### Refractive index, birefringence and elastic constant C13 of crystals of four elements

Using VASP 6.6.1 with PBEsol, we calculated the refractive index, birefringence and elastic constant C13 for 10 crystals of four elements. The table shows what came out.

| crystal | structure | long-wavelength refractive index | birefringence, extraordinary less ordinary index | C13 (GPa) |
|---|---|---|---|---|
| AlGaCu2O4 | P-3m1 | 2.41 | -0.319 | 102 |
| HfZn2SiO6 | R3 | 2.12 | -0.033 | 149 |
| LuGa2InO6 | P-3m1 | 2.09 | -0.005 | 143 |
| Mg2HfTiO6 | R3 | 2.09 | -0.211 | 85 |
| CaLaAlO4 | I4mm | 2.08 | 0.027 | 125 |
| CsKMgS2 | P-4m2 | 2.06 | 0.050 | 19 |
| Li3TaSe3S | R3m | 1.84 | -0.031 | 9 |
| Cs2CdS2O6 | R-3m | 1.79 | -0.112 | 19 |
| CsRbICl | P4mm | 1.61 | -0.010 | 4 |
| Li4BN2Cl | P4/mmm | 1.58 | -0.118 | 0 |

Crystals with a higher refractive index mostly have a higher elastic constant C13 as well. AlGaCu2O4 and LuGa2InO6 go against this. Although AlGaCu2O4 has the higher refractive index of the two, 2.41 against 2.09, its elastic constant C13 is lower, 102 GPa against 143 GPa.